Below are 10 indium-doped crystals that contain selenium. For each one, SevenNet calculations at the SevenNet-0+D3(BJ) level give the change in volume per atom and distance to the site's neighbours shown.

| crystal | crystal structure | defect | change in volume (%) | mean distance to neighbours (Å) |
|---|---|---|---|---|
| SnSe2 | CdI2 type | In-doped, cell of 27 atoms | 0.00 | 2.773 |
| CdHgSeS | R3m | In-doped, −1.5% biaxial strain in the (0001) plane, cell of 28 atoms | 0.02 | 2.532 |
| TiSn2Se6 | P-3m1 | In-doped, cell of 36 atoms | 0.05 | 2.728 |
| ZnCd5Se6 | R3 | In-doped, cell of 24 atoms | 0.24 | 2.660 |
| ZrSnSe4 | P-3m1 | In-doped, cell of 24 atoms | 0.38 | 2.739 |
| ZnCd3Se4 | P-43m | In-doped, cell of 32 atoms | 1.40 | 2.639 |
| MoTeSe | Pmma | In-doped, cell of 24 atoms | 2.06 | 2.811 |
| MoSe2 | P6_3/mmc | In-doped, cell of 24 atoms | 2.40 | 2.665 |
| Mo2TeSe3 | P3m1 | In-doped, cell of 24 atoms | 2.52 | 2.830 |
| MoSeS | C2/m | In-doped, cell of 24 atoms | 3.41 | 2.605 |

The distance to the site's neighbours goes up and down with no clear dependence on the change in volume per atom. The change in volume per atom is largest for In-doped MoSeS, at 3.41 %, and smallest for In-doped SnSe2, at 0.00 %.